The table lists mean nearest-neighbour distance and density for 12 crystals that contain tellurium, calculated with SevenNet-0+D3(BJ) in SevenNet. The mean atomic mass column comes from the formula alone.

<table>
<tr><th>crystal</th><th>mean atomic mass (u)</th><th>mean nearest-neighbour distance (Å)</th><th>density (g/cm³)</th></tr>
<tr><td>Bi4Te4SeS (P2/m)</td><td>145.7</td><td>3.0273</td><td>7.780</td></tr>
<tr><td>Cs2TeI6 (Fm-3m)</td><td>128.3</td><td>3.2100</td><td>4.840</td></tr>
<tr><td>InTe (P-6m2)</td><td>121.2</td><td>2.8257</td><td>5.691</td></tr>
<tr><td>CdTe (P3_121)</td><td>120.0</td><td>2.8555</td><td>6.494</td></tr>
<tr><td>GaInTeSe (P-6m2)</td><td>97.8</td><td>2.6355</td><td>5.510</td></tr>
<tr><td>ZnTe (R3m)</td><td>96.5</td><td>2.6358</td><td>5.677</td></tr>
<tr><td>ZnCdTeSe (R3m)</td><td>96.1</td><td>2.5530</td><td>5.622</td></tr>
<tr><td>Zn3BeTe4 (R3m)</td><td>89.4</td><td>2.5472</td><td>5.599</td></tr>
<tr><td>FeTeSe (Pmn2_1)</td><td>87.5</td><td>2.4119</td><td>8.022</td></tr>
<tr><td>Zn5Te3Se2 (R3m)</td><td>86.8</td><td>2.5367</td><td>5.562</td></tr>
<tr><td>MgTe (NiAs type)</td><td>76.0</td><td>2.9535</td><td>4.897</td></tr>
<tr><td>CsLiTeO4 (I-4)</td><td>47.3</td><td>2.0331</td><td>3.827</td></tr>
</table>

A larger mean nearest-neighbour distance tends to go with a higher mean atomic mass, with some exceptions. Compared with GaInTeSe, MgTe has the larger mean nearest-neighbour distance (2.9535 Å against 2.6355 Å), yet its mean atomic mass of 76.0 u is lower than the 97.8 u of GaInTeSe. Of all entries, Cs2TeI6 has the largest mean nearest-neighbour distance and CsLiTeO4 the smallest mean nearest-neighbour distance, at 3.2100 Å and 2.0331 Å.